Results on band gaps for crystals that contain sulfur

Calculations with PBE in FLEUR have now been completed for 8 crystals that contain sulfur, and the table presents the resulting band gaps. Before the present calculations, r2SCAN had been used to relax the crystal structures. The mean atomic mass is included for reference. It is obtained from the formula and does not depend on the calculations. Calculations of this type do not indicate whether each of these crystals can be synthesised. Some are known only on paper.

```
crystal,structure,band gap (eV),mean atomic mass (u)
Sn4Te2SeS,Pm,0.60,105.1
SnPb5Se3S3,Cm,0.32,124.0
Pb8TeSe6S,P2/m,0.31,143.2
HfTeS,R3m,0.24,112.7
SnPb5Se3S3,C2/m,0.18,124.0
NaMoSO,R3m,0.00,41.7
La2SnS2N2,P-6m2,0.00,69.8
MgPb3S4,Pm-3m,0.00,96.8
```

Taking separately the 4 crystals that contain selenium, one obtains a mean band gap of 0.35 eV. The other crystals give a mean of 0.06 eV. In general, the higher the mean atomic mass, the larger the band gap, with some exceptions. SnPb5Se3S3 (C2/m) and Sn4Te2SeS form an exception: the higher mean atomic mass belongs to SnPb5Se3S3 (C2/m) (124.0 u, compared with 105.1 u), whereas its band gap (0.18 eV) is smaller than that of Sn4Te2SeS (0.60 eV).